For 9 point defects in crystals that contain bismuth, the table lists gap between filled and empty levels and maximum atomic spin moment. These are calculated values, obtained with PBE in SIESTA 5.4.2.

| crystal | crystal structure | defect | gap between filled and empty levels (eV) | max. spin moment of an atom (μB) |
|---|---|---|---|---|
| AlBi3O6 | R3 | Sn-doped, cell of 30 atoms | 0.309 | 0.418 |
| Sc2FeBiO6 | R3 | Bi interstitial, cell of 41 atoms | 0.072 | 3.817 |
| BiBr3 | – | 12.5% Ti, sheet | 0.000 | 0.938 |
| K2BiSbO6 | R3 | Ge-doped, cell of 40 atoms | 0.000 | 0.164 |
| InBi2SbTe6 | – | Sb-on-Te antisite (next to 1 Bi and 2 In), sheet, cell of 20 atoms | 0.043 | 0.368 |
| Li2NbBiO6 | R-3 | 16.7% P | 0.533 | 0.687 |
| Mg2VBiO6 | Pnma | V vacancy, cell of 39 atoms | 0.516 | 0.498 |
| In3BiO6 | R3 | Pb-doped, cell of 30 atoms | 0.063 | 0.187 |
| BiSbSe3 | – | 25% Mn, sheet | 0.000 | 3.898 |

The maximum atomic spin moment does not follow the gap between filled and empty levels in any clear way in this set. The 6 crystals that contain oxygen have a mean gap between filled and empty levels of 0.249 eV, compared with 0.014 eV for the rest.